### Status of the densities of states near the Fermi level calculations for crystals that contain tantalum

In this round I calculated densities of states near the Fermi level for 7 crystals that contain tantalum using CP2K with PBE, and I list the values here. All structures were relaxed beforehand with PBEsol, and I kept them fixed for the calculations reported here. The column of mean atomic mass is derived from the formula of each crystal rather than calculated.

\begin{tabular}{lrrr}
\hline
crystal & structure & mean atomic mass (u) & DOS within 0.2 eV of the Fermi level (states/eV per atom) \\
\hline
ZrTa & P-3m1 & 136 & 1.461 \\
TaNb3 & Fm-3m & 115 & 1.451 \\
TaAl & CsCl type & 104 & 0.961 \\
TaNbWC3 & Imm2 & 82 & 0.387 \\
Ta2CrC3 & Immm & 75 & 0.275 \\
TaW3C2N2 & Pmm2 & 98 & 0.216 \\
TaSi4C5 & Imm2 & 35 & 0.182 \\
\hline
\end{tabular}

As far as I can see, the mean atomic mass tends to follow the density of states near the Fermi level: where the density of states near the Fermi level is higher, the mean atomic mass is usually higher too. I note an exception in TaNbWC3 compared with TaW3C2N2: its density of states near the Fermi level is higher (0.387 states/eV per atom versus 0.216 states/eV per atom), while its mean atomic mass is lower (82 u versus 98 u).

Among the crystals that contain carbon, 4 in all, the density of states near the Fermi level averages 0.265 states/eV per atom, against 1.291 states/eV per atom for the others. I find the highest density of states near the Fermi level for ZrTa, at 1.461 states/eV per atom, and the lowest density of states near the Fermi level for TaSi4C5, at 0.182 states/eV per atom.